A table of work function and density of states near the Fermi level for films with (001) faces that contain nitrogen

For 11 films with (001) faces that contain nitrogen, the work function and density of states near the Fermi level were computed with PBEsol in VASP 6.6.1, and the results appear in the table.

| crystal | crystal structure | film | work function (eV) | DOS within 0.2 eV of the Fermi level (states/eV per atom) |
|---|---|---|---|---|
| Zr4SeN4O(001) | – | 8 Å, Se at the surface | 4.6 | 0.10 |
| Hf3PCN(001) | – | 14 Å, P at the surface | 4.6 | 0.50 |
| Ti2CN(001) | Pmmn | 12.0 Å | 4.0 | 0.31 |
| Ti2N(001) | I4_1/amd | 4.4 Å | 3.4 | 0.56 |
| HfTi2N3(001) | Immm | 13.7 Å | 3.3 | 0.36 |
| Ti2NbCN2(001) | Immm | 13.7 Å | 3.3 | 0.44 |
| Ti3CN2(001) | Immm | 9.0 Å | 3.1 | 0.47 |
| Zr2HfN3(001) | Immm | 19.3 Å | 2.9 | 0.39 |
| TiN(001) | rock salt | 14.7 Å | 2.9 | 0.45 |
| ZrHfN2(001) | I4_1/amd | 4.5 Å | 2.8 | 0.49 |
| Zr2Ti3N5(001) | C2/m | 9.8 Å | 2.2 | 0.43 |

The work functions did not follow the densities of states near the Fermi level in any evident way.